# Fermi velocity, lattice parameter a and density of states near the Fermi level for a set of crystals of space group P4/mmm

For 7 crystals of space group P4/mmm, the Fermi velocity, lattice parameter a and density of states near the Fermi level were calculated with RPBE using the unnamed plane-wave code. The results are collected in the following table. The mean atomic mass is not a product of the calculations. It is fixed by the chemical formula.

```
crystal  mean Fermi velocity (×10⁵ m/s)   a (Å)  DOS within 0.2 eV of the Fermi level (states/eV per atom)  mean atomic mass (u)
Al2NiRu                            5.19  3.0240                                                      0.360                  53.4
TiAlIr2                            4.97  4.1496                                                      0.397                 114.8
TiAlRh2                            2.86  4.3584                                                      0.853                  70.2
TiAlCu2                            3.27  4.0393                                                      0.902                  50.5
Ti2NiRu                            2.81  3.0991                                                      1.056                  63.9
NiAg2Ru                            2.87  2.7401                                                      1.066                  93.9
NiPt2Ru                            2.51  3.2999                                                      1.419                 137.5
```

Al2NiRu shows the highest Fermi velocity, 5.19 ×10⁵ m/s, whereas NiPt2Ru shows the lowest, 2.51 ×10⁵ m/s. On the whole, the density of states near the Fermi level is lower where the Fermi velocity is higher, though the tendency is not strict.

The tendency does not hold for TiAlCu2 and TiAlRh2. Although the Fermi velocity of TiAlCu2 is higher (3.27 ×10⁵ m/s, compared with 2.86 ×10⁵ m/s), its density of states near the Fermi level of 0.902 states/eV per atom is higher than the 0.853 states/eV per atom of TiAlRh2. Taking the 4 crystals that contain aluminium as a group gives a mean Fermi velocity of 4.07 ×10⁵ m/s, compared with 2.73 ×10⁵ m/s for the rest of the table.